A look at formation energy and volume per atom in crystals that contain selenium

For 7 crystals that contain selenium, we calculated the formation energy and volume per atom. The calculations used SevenNet-l3i5 and were carried out in SevenNet 0.13.0.

```
crystal      structure  formation energy (eV/atom)  volume per atom (Å³)
Sn2TeSe           R-3m                      -0.360                 30.19
ZrTiSe4         P2_1/m                      -1.130                 22.51
Cd2Hg2SeS3        P3m1                      -0.381                 27.62
Li2TaNbSe6          R3                      -0.774                 22.61
Zn5TeSe4         I-4m2                      -0.660                 24.78
TiNb3Se8          C2/m                      -0.726                 22.45
Zn4CdTe2Se3        R3m                      -0.571                 27.16
```

The formation energy spans a range from -1.130 eV/atom for ZrTiSe4 to -0.360 eV/atom for Sn2TeSe. In most cases, the crystals with the larger volume per atom also show the higher formation energy. ZrTiSe4 and TiNb3Se8 go against this tendency. ZrTiSe4 has the larger volume per atom, 22.51 Å³ against 22.45 Å³. Yet its formation energy is lower, -1.130 eV/atom against -0.726 eV/atom. The mean formation energy comes to -0.530 eV/atom for the 3 crystals that contain tellurium. It comes to -0.753 eV/atom for all the others. Take ZrTiSe4 and Li2TaNbSe6. Their volume per atom is almost equal, at 22.51 Å³ and 22.61 Å³. Yet the formation energy is -1.130 eV/atom for one and -0.774 eV/atom for the other.